Crystals that contain carbon: density and effective electron mass

We report here the density and effective electron mass of 8 crystals that contain carbon. Each value comes from an rSCAN calculation run in VASP.

```
crystal	structure	density (g/cm³)	electron mass (mₑ)
HfSiC2	P3m1	7.3	0.351
MgGeSeC	Pmm2	4.3	0.350
Mg2Sc2GaInC4	I-42m	4.0	0.260
MgGeCS	Pmm2	3.5	0.385
Ti3Si5C8	P-4	3.5	0.683
K2PdC2	P-3m1	2.9	0.387
K2MgC2O6	R-3m	2.8	1.120
Mg2C3	Pnnm	2.3	0.465
```

Among these crystals, HfSiC2 has the highest density (7.3 g/cm³), while Mg2C3 has the lowest (2.3 g/cm³). The density and the effective electron mass tend to move in opposite directions: a higher density usually comes with a smaller effective electron mass. Against this trend, HfSiC2 has a higher density than Mg2Sc2GaInC4 (7.3 g/cm³ versus 4.0 g/cm³), and still the effective electron mass of HfSiC2 is larger: 0.351 mₑ against 0.260 mₑ.